## Crystals that contain chlorine compared by transverse speed of sound and bulk modulus

Below are PBEsol values of transverse speed of sound and bulk modulus for 6 crystals that contain chlorine, obtained with ABINIT 10.8.3.

\begin{tabular}{lrrr}
\hline
crystal & structure & transverse speed of sound (km/s) & bulk modulus (GPa) \\
\hline
Li4I3Cl & Pm-3m & 2.1 & 25.32 \\
BaLiCl3 & cubic perovskite & 2.5 & 38.74 \\
LiNbCl6 & R-3 & 2.1 & 18.68 \\
LiCl & rock salt & 3.3 & 34.34 \\
Cs2BrCl & R-3m & 1.3 & 13.59 \\
K3I2Cl & P-3m1 & 1.6 & 13.74 \\
\hline
\end{tabular}

A higher bulk modulus tends to go with a higher transverse speed of sound. Compared with LiCl, BaLiCl3 has a higher bulk modulus, 38.74 GPa against 34.34 GPa, but a lower transverse speed of sound, 2.5 km/s against 3.3 km/s. Among these crystals, LiCl shows the highest transverse speed of sound and Cs2BrCl the lowest, with 3.3 km/s and 1.3 km/s.